A look at the change in volume per atom and maximum gap near the Fermi level of silver-doped crystals

What follows is a table of change in volume per atom and maximum gap near the Fermi level for 10 silver-doped crystals, all of it calculated with PBEsol in the unnamed plane-wave code.

```
crystal  crystal structure                      defect  change in volume (%)  max. gap near the Fermi level (eV)
SrTiO3              I4/mcm  Ag-doped, cell of 40 atoms                   1.1                               0.756
ScVO4               I4_1/a  Ag-doped, cell of 24 atoms                   0.2                               0.883
LiAuF6                 R-3  Ag-doped, cell of 32 atoms                  -0.7                               1.143
ZnS               wurtzite  Ag-doped, cell of 36 atoms                   0.7                               1.913
MgSe           zinc blende  Ag-doped, cell of 54 atoms                   0.0                               2.044
YCuO2                 R-3m  Ag-doped, cell of 28 atoms                   0.8                               2.619
ZrO2                P2_1/c  Ag-doped, cell of 24 atoms                   1.0                               2.672
HfPbO3                 R3c  Ag-doped, cell of 30 atoms                  -2.3                               2.814
SrSiO3    cubic perovskite  Ag-doped, cell of 40 atoms                  -0.5                               2.953
NaF              rock salt  Ag-doped, cell of 32 atoms                   1.6                               3.187
```

Here the change in volume per atom and the maximum gap near the Fermi level appear to go their own ways. Of all the crystals in the table, Ag-doped NaF has the largest maximum gap near the Fermi level, 3.187 eV. The smallest maximum gap near the Fermi level, 0.756 eV, belongs to Ag-doped SrTiO3.